**Table of density, mean nearest-neighbour distance and formation energy for crystals that contain lithium**

This table covers 9 crystals that contain lithium. For each one it gives the density, mean nearest-neighbour distance and formation energy. We calculated these with PBE, using VASP.

```
crystal      structure  density (g/cm³)  mean nearest-neighbour distance (Å)  formation energy (eV/atom)
Li4MoO4           I4/m            3.282                                1.929                       -1.93
LiInO           P4/mmm            5.508                                2.182                       -1.12
Li2CN2          I4/mmm            1.499                                1.573                       -0.73
LiFeAs          P4/nmm            5.230                                2.461                       -0.44
Li2MgGe2Sn         R3m            3.890                                2.679                       -0.24
Li2Pd7Pt7           Cm           14.707                                2.753                       -0.23
Li2TlAg        Heusler            7.493                                2.863                       -0.23
Li4Mg8GaAg3      Pm-3m            3.435                                2.883                       -0.22
LiAu4             R-3m           15.405                                2.786                       -0.20
```

In most cases, a larger mean nearest-neighbour distance goes with a higher formation energy. There may be exceptions. Li4MoO4 and Li2CN2 go against this trend. The mean nearest-neighbour distance of Li4MoO4 is larger (1.929 Å against 1.573 Å). But its formation energy is lower (-1.93 eV/atom against -0.73 eV/atom). The highest formation energy belongs to LiAu4, with -0.20 eV/atom. The lowest formation energy belongs to Li4MoO4, with -1.93 eV/atom.